I ran PBE+D3(BJ) calculations in the unnamed code for 7 crystals that contain selenium, and the table gives the resulting bulk modulus and Young's modulus. Note that the mean atomic mass column comes from the chemical formula, not from the calculations.

```
crystal    structure  mean atomic mass (u)  bulk modulus (GPa)  Young's modulus (GPa)
HgSe        wurtzite                   140                  48                   33.1
Zn3CdSe4       I-42m                    78                  30                   45.3
P2Se3           C2/m                    60                  31                   62.5
ZrSeS           C2/m                    67                  37                   64.6
InSe       NiAs type                    97                  54                   68.9
Nb2W2Se7S       P3m1                    95                  55                   82.7
WMoSe2S2       P-6m2                    84                  60                  109.7
```

The Young's modulus ranges from 33.1 GPa for HgSe to 109.7 GPa for WMoSe2S2. There is a general tendency for the Young's modulus to be higher in crystals whose bulk modulus is higher, with some departures. Compare HgSe with P2Se3. The bulk modulus is 48 GPa for HgSe and 31 GPa for P2Se3, so it is higher for HgSe, yet the Young's modulus of HgSe, 33.1 GPa, is lower than the 62.5 GPa of P2Se3. A mean Young's modulus of 85.7 GPa is found for the 3 crystals that contain sulfur, compared with 52.5 GPa for the remainder.